**Calculated band gap and volume per atom for crystals of three elements**

For 14 crystals of three elements we calculated the band gap and volume per atom with PBEsol+D3 in GPAW 26.7.0, and the results are gathered in the table below. Unlike the other columns, the mean atomic mass comes straight from the formula rather than from the calculations.

| crystal | band gap (eV) | mean atomic mass (u) | volume per atom (Å³) |
|---|---|---|---|
| GaBN2 (P-4m2) | 2.905 | 27.14 | 8.5 |
| ZnAl2O4 (spinel) | 3.998 | 26.19 | 9.4 |
| GaAl3N4 (P-4m2) | 3.152 | 25.84 | 10.7 |
| InAlN2 (Pmn2_1) | 1.085 | 42.45 | 12.6 |
| Ga4PN3 (P-43m) | 0.000 | 43.99 | 13.6 |
| Cd2SeS (P-6m2) | 0.209 | 83.96 | 20.8 |
| Ga2AsP (C2/m) | 0.377 | 61.34 | 21.6 |
| ZnGeAs2 (I-42d) | 0.324 | 71.96 | 21.9 |
| Na3SbS4 (I-43m) | 1.869 | 39.87 | 21.9 |
| Ga4As3P (Pm) | 0.740 | 66.83 | 22.0 |
| Zn2TeS (P3m1) | 0.288 | 72.60 | 22.7 |
| MgCdSe2 (I-42d) | 1.589 | 73.66 | 26.2 |
| AlGa3Sb4 (P3m1) | 0.192 | 90.40 | 28.3 |
| Mg2AsI (R3m) | 0.749 | 62.61 | 30.0 |

Of all the crystals in the table, Mg2AsI has the largest volume per atom at 30.0 Å³, while GaBN2 has the smallest at 8.5 Å³. Sorting the table by mean atomic mass shows the volume per atom mostly rising with it, so crystals with a higher mean atomic mass usually have a larger volume per atom. Cd2SeS and Mg2AsI break the pattern: Cd2SeS has the higher mean atomic mass of the two (83.96 u versus 62.61 u), and still its volume per atom (20.8 Å³) is smaller than that of Mg2AsI (30.0 Å³). For the 4 crystals that contain nitrogen, the volume per atom averages 11.3 Å³, whereas the other crystals come to 22.5 Å³ on average.